Mean nearest-neighbour distance and band gap of crystals of space group I4mm that contain fluorine

For 6 crystals of space group I4mm that contain fluorine we calculated the mean nearest-neighbour distance and band gap with PBEsol, using the unnamed plane-wave code, and the results are collected in the following table.

```
crystal      mean nearest-neighbour distance (Å)  band gap (eV)
Ba4I2BrClF4                                2.884          4.261
Cs2PtCl5F                                  2.514          1.987
Cs2PtClF5                                  2.272          2.422
KNaMnF4                                    2.149          1.580
KNaFeF4                                    2.118          0.323
KNaNiF4                                    2.102          1.581
```

Crystals with a larger mean nearest-neighbour distance mostly have a larger band gap as well. Not every pair fits. Cs2PtCl5F has a mean nearest-neighbour distance of 2.514 Å and Cs2PtClF5 one of 2.272 Å, so the mean nearest-neighbour distance of Cs2PtCl5F is larger, but the band gap of Cs2PtCl5F is smaller: 1.987 eV, compared with 2.422 eV for Cs2PtClF5. If we split the table, the 3 crystals that contain potassium come to a mean band gap of 1.161 eV, compared with 2.890 eV for the others. Not every crystal in this set is necessarily one that can be made. Calculations like these do not settle that question, and some of the entries exist only on paper.